Each row of the table belongs to one of 9 point defects in crystals that contain selenium and shows its gap between filled and empty levels and maximum shift of a host atom, as the unnamed code calculates them with r2SCAN.

| crystal | crystal structure | defect | gap between filled and empty levels (eV) | max. shift of a host atom (Å) |
|---|---|---|---|---|
| Ge2SnTe2Se | Cm | Te vacancy (site 2 of 2), cell of 23 atoms | 0.354 | 2.2 |
| Zn5TeSe3S | Imm2 | Se vacancy (site 2 of 3), cell of 29 atoms | 1.804 | 0.8 |
| Ge2Se3S | C2 | Se vacancy (site 2 of 2), cell of 47 atoms | 1.494 | 0.6 |
| Zn2Cd2SeS3 | P3m1 | S vacancy (next to 4 Cd), cell of 31 atoms | 1.575 | 0.5 |
| Zn2CdSe3 | P6_3mc | Zn vacancy (site 1 of 2), cell of 47 atoms | 0.000 | 0.3 |
| Mg2SeS | R3m | Se-on-S antisite (site 2 of 2), cell of 32 atoms | 3.486 | 0.1 |
| Cd3SeS2 | P3m1 | Ne interstitial, cell of 55 atoms | 1.178 | 0.1 |
| Ca3SnSe4 | Pmmm | Ca-on-Sn antisite, cell of 32 atoms | 1.601 | 0.0 |
| Sn2SeS3 | – | Se-on-S antisite (site 1 of 3), sheet, cell of 36 atoms | 1.281 | 0.0 |

Across the table, the gap between filled and empty levels and the maximum shift of a host atom vary without any evident connection.